The elastic constant C12, shear modulus and density of 10 crystals of space group P-43m were calculated with PBE in GPAW 26.7.0 and are listed below.

```
crystal,C12 (GPa),shear modulus (GPa),density (g/cm³)
Li3SbS4,2.37,5.9,1.9
Al4PN3,113.75,84.0,2.9
Mg4TeSe3,36.21,15.1,3.3
Si5Sn3,42.38,41.5,4.0
Si3As4,38.48,38.8,4.1
Ga4As3P,46.54,41.9,4.8
Ga3BAs4,50.52,48.7,5.1
Ge3As4,32.77,28.4,5.1
In4As3P,40.70,25.9,5.2
Sn3As4,26.11,20.9,5.4
```

Shear modulus: maximum 84.0 GPa (Al4PN3), minimum 5.9 GPa (Li3SbS4). In most cases, the crystal with the higher elastic constant C12 also has the higher shear modulus. Mg4TeSe3 and Ge3As4 go against this. Mg4TeSe3 has the higher elastic constant C12 (36.21 GPa against 32.77 GPa), yet its shear modulus is lower: 15.1 GPa against 28.4 GPa. Of the crystals, 3 contain phosphorus. Their mean shear modulus is 50.6 GPa, against 28.5 GPa for the others. Down the group, the shear modulus falls throughout: Si3As4 38.8 GPa, Ge3As4 28.4 GPa, Sn3As4 20.9 GPa.